This table collects the ionisation energy, minimum direct gap and electron affinity of 12 films that contain gallium. The values come from PBE+D3 calculations carried out in CP2K. Relaxation of the structures was done separately, with PBEsol, before the present calculations.

```
crystal            crystal structure    film  ionisation energy (eV)  minimum direct gap (eV)  electron affinity (eV)
AlGaAsN(11-20)                   R3m   5.4 Å                     5.0                    0.599                    4.68
Al2GaIn3N6(010)                   Cm  14.9 Å                     5.1                    0.853                    4.34
Ga4InSb5(11-20)                  R3m   8.8 Å                     4.5                    0.974                    3.92
AlGaBi2(11-20)                  P3m1   4.5 Å                     4.8                    1.181                    3.62
Li2Ga2Se3S(010)                   Cm   5.9 Å                     5.8                    1.548                    4.26
Al2GaN3(11-20)                  P3m1   4.7 Å                     5.3                    1.625                    3.74
GaAlN2(010)                       Cm   4.7 Å                     5.5                    1.699                    3.76
GaInO3(0001)                     R-3  18.8 Å                     6.3                    1.740                    4.53
GaIn4As2P3(11-20)                R3m   4.2 Å                     5.3                    1.864                    3.62
GaP(110)                 zinc blende   3.8 Å                     5.7                    2.085                    3.83
Ga2O3(100)                      C2/m   6.0 Å                     7.1                    2.261                    4.84
Al5GaN6(10-10)                  P31m   9.4 Å                     5.9                    2.842                    3.03
```

At the two ends of the range in ionisation energy stand Ga2O3(100), with 7.1 eV, and Ga4InSb5(11-20), with 4.5 eV. A higher ionisation energy generally goes with a larger minimum direct gap. Compare Li2Ga2Se3S(010) and GaIn4As2P3(11-20). The ionisation energy is higher for Li2Ga2Se3S(010) (5.8 eV) than for GaIn4As2P3(11-20) (5.3 eV), while the minimum direct gap is smaller for Li2Ga2Se3S(010) (1.548 eV) than for GaIn4As2P3(11-20) (1.864 eV). Another case concerns AlGaAsN(11-20) and Ga4InSb5(11-20). The ionisation energy is higher for AlGaAsN(11-20) (5.0 eV versus 4.5 eV), and yet the minimum direct gap of AlGaAsN(11-20) (0.599 eV) is smaller than that of Ga4InSb5(11-20) (0.974 eV). Li2Ga2Se3S(010) and Al5GaN6(10-10) have nearly the same ionisation energy, 5.8 eV and 5.9 eV, but clearly different minimum direct gaps, 1.548 eV and 2.842 eV.